Table: change in volume per atom and distance to the site's neighbours for point defects in crystals that contain phosphorus

I calculated the change in volume per atom and distance to the site's neighbours of 13 point defects in crystals that contain phosphorus with SevenNet-l3i5 in SevenNet. The results are in the table.

```
crystal      crystal structure                                        defect  change in volume (%)  mean distance to neighbours (Å)
GaInP2                    C2/m                    Te-doped, cell of 36 atoms                  6.02                            2.999
In8Sb3As2P3                 Pm                                      12.5% Pb                  2.07                            2.865
Al4AsP3                    R3m                    In-doped, cell of 32 atoms                  1.58                            2.543
Al4As3P                    R3m                    Ge-doped, cell of 32 atoms                  1.53                            2.469
ZrCuSiP                 P4/nmm                    Zn-doped, cell of 32 atoms                  0.78                            2.530
InP                zinc blende                    Na-doped, cell of 32 atoms                  0.47                            2.645
Nb2PC                 P6_3/mmc                     O-doped, cell of 32 atoms                  0.16                            2.302
WP2                     Cmc2_1                     S-doped, cell of 36 atoms                  0.06                            2.181
Al3AsP2                   P3m1                    Ga-doped, cell of 24 atoms                  0.00                            2.413
YAlAsP                    Pmm2                     S-doped, cell of 32 atoms                 −0.46                            2.584
Ga2AsP                      Cm  25% O, +2% biaxial strain in the (010) plane                 −0.57                            2.352
GaInAsP                    R3m                     O-doped, cell of 32 atoms                 −2.49                            2.315
Al3B2As3P2                 R3m                     C-doped, cell of 30 atoms                 −3.11                            1.617
```

There is a tendency for the distance to the site's neighbours to be larger in crystals whose change in volume per atom is larger. Ge-doped Al4As3P and S-doped YAlAsP go against this. The change in volume per atom of Ge-doped Al4As3P is larger (1.53 % against −0.46 %), but its distance to the site's neighbours is smaller (2.469 Å against 2.584 Å). The distance to the site's neighbours is largest for Te-doped GaInP2 (2.999 Å) and smallest for C-doped Al3B2As3P2 (1.617 Å). Split the table by whether the crystals contain indium: the 4 that do average 2.706 Å in distance to the site's neighbours, the others 2.332 Å.